**Table of maximum gap near the Fermi level, change in volume per atom and distance to the site's neighbours for point defects in crystals that contain molybdenum**

This table gives maximum gap near the Fermi level, change in volume per atom and distance to the site's neighbours for 11 point defects in crystals that contain molybdenum. The values are not measured. They were calculated with LDA, using CP2K.

| crystal | crystal structure | defect | max. gap near the Fermi level (eV) | change in volume (%) | mean distance to neighbours (Å) |
|---|---|---|---|---|---|
| Mo2SeS3 | P3m1 | 8.33% Sb | 0.376 | 1.575 | 2.705 |
| MoTeS | Cm | Sc-doped, cell of 27 atoms | 0.613 | 0.992 | 2.736 |
| Mo4Te5S3 | Pm | Br-doped, cell of 24 atoms | 0.296 | 0.653 | 2.598 |
| MoTeSe | P-6m2 | Br-doped, cell of 24 atoms | 0.387 | 0.583 | 2.634 |
| Mo3SeS5 | Cm | 10% Cl | 0.588 | -0.125 | 2.486 |
| Mo2Se3S | P3m1 | P-doped, cell of 24 atoms | 0.204 | -0.854 | 2.401 |
| Mo2TeSe3 | P3m1 | As-doped, −1.5% biaxial strain in the (0001) plane, cell of 54 atoms | 0.420 | -0.995 | 2.528 |
| MoS2 | P6_3/mmc | 6.25% P | 0.377 | -1.000 | 2.398 |
| Mo4Se5S3 | P3m1 | 6.67% P | 0.445 | -1.472 | 2.410 |
| MoSeS | R3m | 25% Cl | 0.479 | -1.991 | 2.472 |
| MoSe2 | P6_3/mmc | 6.25% P, −3% biaxial strain in the (0001) plane | 0.426 | -2.092 | 2.374 |

Among these crystals, the change in volume per atom ranges from -2.092 % for MoSe2 with 6.25% P to 1.575 % for Mo2SeS3 with 8.33% Sb. As a rule of thumb for this table, the larger the distance to the site's neighbours, the larger the change in volume per atom. Not every pair of crystals follows it.

The tendency does not hold for MoSeS with 25% Cl and P-doped Mo2Se3S. For MoSeS with 25% Cl, the distance to the site's neighbours is 2.472 Å and the change in volume per atom is -1.991 %. For P-doped Mo2Se3S, they are 2.401 Å and -0.854 %. So MoSeS with 25% Cl has the larger distance to the site's neighbours but the smaller change in volume per atom. For Mo3SeS5 with 10% Cl and MoSeS with 25% Cl, the distance to the site's neighbours is 2.486 Å and 2.472 Å, respectively, which is nearly the same. The change in volume per atom is -0.125 % and -1.991 %, which is clearly different. If we take the 4 crystals that contain tellurium, their average change in volume per atom is 0.308 %. The remaining crystals average -0.851 %.